## Defect formation energy and maximum shift of a host atom of point defects in crystals that contain niobium

This section looks at 17 point defects in crystals that contain niobium. For each of them, the defect formation energy and maximum shift of a host atom were calculated with SevenNet-l3i5, using SevenNet.

```json
[
  {"crystal": "Ba3MgNb2O9", "crystal structure": "P-3m1", "defect": "Ba vacancy (site 1 of 2), cell of 29 atoms", "defect formation energy (eV)": 8.5, "max. shift of a host atom (Å)": 0.09},
  {"crystal": "YNbO4", "crystal structure": "P2/c", "defect": "O vacancy (4-fold site), cell of 23 atoms", "defect formation energy (eV)": 5.7, "max. shift of a host atom (Å)": 0.20},
  {"crystal": "Y2TaNbO8", "crystal structure": "C2", "defect": "Nb-on-Y antisite (site 1 of 2), cell of 24 atoms", "defect formation energy (eV)": 5.6, "max. shift of a host atom (Å)": 0.10},
  {"crystal": "MgTaNbO6", "crystal structure": "P4_2nm", "defect": "O vacancy (site 2 of 3), cell of 35 atoms", "defect formation energy (eV)": 5.1, "max. shift of a host atom (Å)": 0.36},
  {"crystal": "Ta3Nb2C5", "crystal structure": "R-3m", "defect": "Nb vacancy, cell of 39 atoms", "defect formation energy (eV)": 3.9, "max. shift of a host atom (Å)": 0.08},
  {"crystal": "Hf4Nb2C3N3", "crystal structure": "Pm", "defect": "N vacancy (site 1 of 3), cell of 23 atoms", "defect formation energy (eV)": 2.9, "max. shift of a host atom (Å)": 0.04},
  {"crystal": "Nb2AsP", "crystal structure": "Imm2", "defect": "As vacancy, −0.75% biaxial strain in the (001) plane, cell of 35 atoms", "defect formation energy (eV)": 2.9, "max. shift of a host atom (Å)": 0.06},
  {"crystal": "TiNbCo4", "crystal structure": "F-43m", "defect": "Ti vacancy, cell of 23 atoms", "defect formation energy (eV)": 2.7, "max. shift of a host atom (Å)": 0.15},
  {"crystal": "TaNb3Se8", "crystal structure": "P2/m", "defect": "Se vacancy (site 4 of 4), cell of 23 atoms", "defect formation energy (eV)": 2.6, "max. shift of a host atom (Å)": 0.39},
  {"crystal": "TaNbCo4", "crystal structure": "F-43m", "defect": "Nb vacancy, cell of 23 atoms", "defect formation energy (eV)": 2.4, "max. shift of a host atom (Å)": 0.17},
  {"crystal": "TiNbN2", "crystal structure": "I4_1/amd", "defect": "Nb-on-Ti antisite, cell of 32 atoms", "defect formation energy (eV)": 1.8, "max. shift of a host atom (Å)": 0.07},
  {"crystal": "Nb3Sn", "crystal structure": "Pm-3n", "defect": "Nb vacancy, cell of 31 atoms", "defect formation energy (eV)": 1.7, "max. shift of a host atom (Å)": 0.06},
  {"crystal": "Hf3NbO8", "crystal structure": "Pmm2", "defect": "H interstitial, cell of 25 atoms", "defect formation energy (eV)": 1.2, "max. shift of a host atom (Å)": 0.90},
  {"crystal": "HfNbO4", "crystal structure": "P-4m2", "defect": "Li interstitial, cell of 25 atoms", "defect formation energy (eV)": 0.4, "max. shift of a host atom (Å)": 0.17},
  {"crystal": "NbSiC2", "crystal structure": "P6_3mc", "defect": "O interstitial, cell of 33 atoms", "defect formation energy (eV)": 0.2, "max. shift of a host atom (Å)": 0.12},
  {"crystal": "NbC", "crystal structure": "rock salt", "defect": "C vacancy, cell of 53 atoms", "defect formation energy (eV)": 0.1, "max. shift of a host atom (Å)": 0.12},
  {"crystal": "TaNbAl6", "crystal structure": "P4/mmm", "defect": "Nb-on-Ta antisite, cell of 32 atoms", "defect formation energy (eV)": -0.3, "max. shift of a host atom (Å)": 0.01}
]
```

Comparing the maximum shift of a host atom with the defect formation energy does not show a clear pattern in this table. The maximum shift of a host atom ranges from 0.01 Å for the Nb-on-Ta antisite in TaNbAl6 up to 0.90 Å for the H interstitial in Hf3NbO8. Each defect is treated as neutral, and its energy is calculated for atoms exchanged with the pure elements.